**Calculated minimum optical phonon frequency and effective hole mass for crystals that contain hafnium**

Here we look at 17 crystals that contain hafnium. For each one, the table gives the minimum optical phonon frequency and effective hole mass, calculated with PBEsol using VASP 6.6.1.

```
crystal        structure  min. optical phonon at Γ (cm⁻¹)  hole mass (mₑ)
RbScHf2O6         P4/mmm                             −169             1.9
Sr2HfTiO6          Fm-3m                             −136             1.2
HfTi3O8            I-42m                              −88             1.4
ZrHfPb2O6           I4mm                              −83             0.6
HfTi3O8             Cmmm                              −77             2.5
BaSrHf2O6           Cmmm                               20             1.2
HfSi3C4              R3m                               47             0.7
HfSnS4               I-4                               63             1.0
HfS2              Pca2_1                               68             0.3
HfSi2O6               C2                               69             3.7
HfGeSn2O8           Pmmm                               72             1.7
NaHfCu3Se4         P-43m                               72             0.7
HfTiO4           P-42_1m                               75             2.3
HfSiO4          I4_1/amd                              136             2.3
HfGaAu      half-Heusler                              157             0.7
HfRhP       half-Heusler                              214             0.3
HfNiSi      half-Heusler                              246             0.7
```

The crystal with the highest minimum optical phonon frequency is HfNiSi (246 cm⁻¹), and the one with the lowest minimum optical phonon frequency is RbScHf2O6 (−169 cm⁻¹). In this table, the minimum optical phonon frequency and the effective hole mass do not seem to be related in any clear way. In this table, a negative phonon frequency is how an imaginary frequency is written. An imaginary frequency tells us that the structure is not stable in this form.